The table below lists the mean nearest-neighbour distance, density of states near the Fermi level and Fermi velocity of 7 crystals with the Heusler structure that contain tin, all calculated with AM05 in SIESTA 5.4.2.

| crystal | mean nearest-neighbour distance (Å) | DOS within 0.2 eV of the Fermi level (states/eV per atom) | mean Fermi velocity (×10⁵ m/s) |
|---|---|---|---|
| Ni2CuSn | 2.558 | 0.55 | 6.09 |
| FeRu2Sn | 2.668 | 0.69 | 3.30 |
| CuAg2Sn | 2.812 | 0.22 | 11.76 |
| Co2CuSn | 2.543 | 0.89 | 2.40 |
| CuPd2Sn | 2.699 | 0.38 | 9.29 |
| CuAu2Sn | 2.830 | 0.26 | 9.54 |
| MnNi2Sn | 2.590 | 0.65 | 4.36 |

Among these crystals, CuAu2Sn has the largest mean nearest-neighbour distance, 2.830 Å, and Co2CuSn the smallest mean nearest-neighbour distance, 2.543 Å. Moving to entries with a larger mean nearest-neighbour distance, one usually finds that the density of states near the Fermi level is lower. An exception is FeRu2Sn: its mean nearest-neighbour distance (2.668 Å) is larger than that of Ni2CuSn (2.558 Å), yet its density of states near the Fermi level, 0.69 states/eV per atom, is higher than that of Ni2CuSn (0.55 states/eV per atom).